Results for crystals that contain phosphorus: elastic constant C44 and density

The elastic constant C44 and density in this table rest on calculations with LDA in GPAW 26.7.0 and cover 9 crystals that contain phosphorus.

| crystal | structure | C44 (GPa) | density (g/cm³) |
|---|---|---|---|
| InBPN | P3m1 | 53.0 | 5.3 |
| Al2AsP | P-4m2 | 57.2 | 3.1 |
| B2PN | P3m1 | 173.6 | 3.2 |
| Na3PSe4 | I-43m | 5.8 | 3.9 |
| RbMg4As2P | P4/mmm | 9.0 | 3.2 |
| AlGa3P4 | P-43m | 65.7 | 3.7 |
| Cu3PSe4 | P-43m | 34.5 | 5.7 |
| Ga2AsP | P-4m2 | 61.7 | 4.8 |
| MgNiP | half-Heusler | 43.0 | 4.6 |

No crystal here exceeds B2PN in elastic constant C44 (173.6 GPa), and none falls below Na3PSe4 (5.8 GPa). In these crystals, the density does not follow the elastic constant C44 in any clear way.